**Data set: densities of states near the Fermi level of crystals that contain copper**

What follows is a table of densities of states near the Fermi level for 7 crystals that contain copper, computed with FLEUR MaX-R8.1 at the PBE level. The geometries come from an earlier relaxation with LDA and were kept as they were for the present calculations. The mean atomic mass listed here follows from the formula and is therefore independent of the calculations.

```
crystal   structure  mean atomic mass (u)  DOS within 0.2 eV of the Fermi level (states/eV per atom)
NbCu        WC type                  78.2                                                      0.775
LaGa3Cu       I-4m2                  82.3                                                      0.272
TaCuRh3W        R3m                 122.8                                                      1.053
Be2CuAs2      P-3m1                  46.3                                                      0.278
AlCu        WC type                  45.3                                                      0.238
TaCo3CuW        R3m                 100.9                                                      1.295
InCoCu         P3m1                  79.1                                                      0.734
```

A higher mean atomic mass mostly goes together with a higher density of states near the Fermi level in this set, with some exceptions. An example that runs the other way is LaGa3Cu, whose mean atomic mass of 82.3 u is higher than the 78.2 u of NbCu, while its density of states near the Fermi level, 0.272 states/eV per atom, is lower than the 0.775 states/eV per atom found for NbCu. Among the crystals listed, the highest density of states near the Fermi level belongs to TaCo3CuW (1.295 states/eV per atom) and the lowest density of states near the Fermi level to AlCu (0.238 states/eV per atom).